This table summarises the maximum zone-centre phonon frequency without LO shift, mean nearest-neighbour distance and minimum optical phonon frequency of 10 crystals of space group I4/mmm that contain oxygen. The values are not measured but were calculated with MACE-MPA-0 in MACE 0.3.16.

```
crystal        max. phonon at Γ, no LO shift (cm⁻¹)  mean nearest-neighbour distance (Å)  min. optical phonon at Γ (cm⁻¹)
Cs2Rb2Br2O                                   244.19                                2.984                               25
Rb2K2Br2O                                    275.59                                2.914                               43
Ca3SeO2                                      392.41                                2.403                             -104
Sr4N2O                                       435.65                                2.381                              -80
Ba2HfO4                                      522.01                                2.273                               77
Sc2SO2                                       578.08                                2.261                              -39
Zr3Hf2O10                                    690.13                                2.213                               54
Zn2InPO2                                     454.91                                2.207                              -48
Hf3Ti2O10                                    679.94                                2.146                             -125
TiTa2RuPb4O12                                800.17                                2.130                             -102
```

The maximum zone-centre phonon frequency without LO shift is highest for TiTa2RuPb4O12, at 800.17 cm⁻¹, and lowest for Cs2Rb2Br2O, at 244.19 cm⁻¹. Crystals with a larger mean nearest-neighbour distance tend, on the whole, to have a lower maximum zone-centre phonon frequency without LO shift. One departure concerns Sc2SO2 and Zn2InPO2. With a mean nearest-neighbour distance of 2.261 Å, Sc2SO2 exceeds Zn2InPO2 (2.207 Å), while its maximum zone-centre phonon frequency without LO shift, at 578.08 cm⁻¹, is higher than that of Zn2InPO2, at 454.91 cm⁻¹. The mean maximum zone-centre phonon frequency without LO shift is 630.69 cm⁻¹ among the 3 crystals that contain hafnium and 454.43 cm⁻¹ among those that do not. Zr3Hf2O10 and Zn2InPO2 have nearly the same mean nearest-neighbour distance, 2.213 Å and 2.207 Å, yet clearly different values of maximum zone-centre phonon frequency without LO shift, 690.13 cm⁻¹ and 454.91 cm⁻¹. Negative values in the table of phonon frequencies should be read as imaginary frequencies. Their presence shows that the structure, as given, is not stable.